Calculated values only: lattice parameter a, Young's modulus and density of 10 crystals of space group R3m that contain carbon, obtained with SevenNet 0.13.0 at the SevenNet-0 level.

```
crystal     a (Å)  Young's modulus (GPa)  density (g/cm³)
Si3C         3.35                    118             2.76
Si8Ge5C      3.81                     87             3.56
Si6GeSnC6    3.21                    174             4.09
Si4GeSnC4    3.29                    170             4.36
Si4Ge2SnC3   3.41                    114             4.44
TaSi4C5      3.13                    251             5.26
TiMoC        3.08                    212             6.78
TiTaSiC      3.08                    188             8.32
ZrTaSiC      3.29                    178             8.57
HfTaSiC      3.25                    184            11.19
```

In general, the lattice parameter a falls as the Young's modulus rises, with a few departures. TaSi4C5 and TiTaSiC go against this: TaSi4C5 has the higher Young's modulus (251 GPa against 188 GPa), yet its lattice parameter a is larger, 3.13 Å against 3.08 Å. Down one group of the periodic table the Young's modulus changes direction along the way: TiTaSiC 188 GPa, ZrTaSiC 178 GPa, HfTaSiC 184 GPa.